### Results for crystals that contain chromium: net spin moments per atom

This table holds calculated values of net spin moments per atom for 9 crystals that contain chromium. The calculations used LAK and were run in VASP 6.6.1. All crystals entered the calculations in structures previously relaxed with PBEsol. No calculation was needed for the mean atomic mass, which follows from the formula.

```
crystal	net moment per atom (μB)	mean atomic mass (u)
Nb2CrWN4 (Amm2)	0.24	59.71
Cr2Co2SiGe (P-6m2)	1.08	53.76
Cr3Fe2Se8 (R3m)	0.62	69.19
CaCrMoO6 (P312)	0.22	31.56
Cr2CuSe4 (spinel)	0.75	69.06
CrH12IN4Cl2 (C2/m)	0.15	15.90
CrWSe6 (P4/nmm)	0.07	88.71
CrNiPdPt (P2/m)	0.22	103.05
MnCrTeS (P3m1)	0.24	66.65
```

At the top of the net spin moment per atom range stands Cr2Co2SiGe with 1.08 μB. At the bottom stands CrWSe6 with 0.07 μB. The mean atomic mass and the net spin moment per atom show no clear relation in this table.